Comparing maximum zone-centre phonon frequency without LO shift and minimum optical phonon frequency among crystals that contain mercury

The following table gives calculated values for the maximum zone-centre phonon frequency without LO shift and minimum optical phonon frequency of 9 crystals that contain mercury. The calculations were carried out in UPET with PET-OMat-S. Only the mean atomic mass is not a calculated quantity here, as it follows from the formula.

```
crystal             max. phonon at Γ, no LO shift (cm⁻¹)  min. optical phonon at Γ (cm⁻¹)  mean atomic mass (u)
Mg3HgS4 (P3m1)                                    369.91                               35                    50
ZnHgS2 (R3m)                                      306.31                               42                    83
CuHgPb2O4 (P4/mmm)                                590.02                              -74                    93
TiVHg (I4mm)                                      260.85                               90                   100
Hg2Sn2TeS3 (Pmmm)                                 202.28                             -103                   108
Hg4PbS5 (Imm2)                                    247.94                               20                   117
AgHgPd2 (C2/m)                                    183.10                               84                   130
Ga2Hg3Pt3 (Pm)                                    229.15                               20                   166
NiHg4 (Im-3m)                                     190.60                               22                   172
```

Of the crystals in the table, TiVHg has the highest minimum optical phonon frequency, 90 cm⁻¹, and Hg2Sn2TeS3 has the lowest, -103 cm⁻¹. Knowing the mean atomic mass of a crystal in this table does not allow a reliable guess at its minimum optical phonon frequency.

It is customary to report imaginary phonon frequencies as negative values, and the table follows that practice. A negative frequency therefore shows that the structure is not stable in this form.